**Calculated effective electron mass, band gap and mean nearest-neighbour distance of crystals of two elements**

Table entries give the effective electron mass, band gap and mean nearest-neighbour distance for 6 crystals of two elements. These values come from LAK calculations carried out in VASP 6.6.1.

```
crystal  structure  electron mass (mₑ)  band gap (eV)  mean nearest-neighbour distance (Å)
La2O3         Pbcn               1.666            4.5                                2.403
HfO2        rutile               0.783            4.6                                2.091
SiO2        P3_221               0.486            6.5                                1.610
MgO       P4_2/mnm               0.379            4.3                                1.952
SnO2        P3_221               0.329            2.4                                1.958
B6O           R-3m               0.324            2.3                                1.584
```

The band gap and the effective electron mass tend to increase together. The tendency does not hold for SiO2 and La2O3. Of the two, SiO2 has the larger band gap, at 6.5 eV compared with 4.5 eV. Its effective electron mass, however, is smaller: 0.486 mₑ compared with 1.666 mₑ. The band gap ranges from 2.3 eV for B6O to 6.5 eV for SiO2.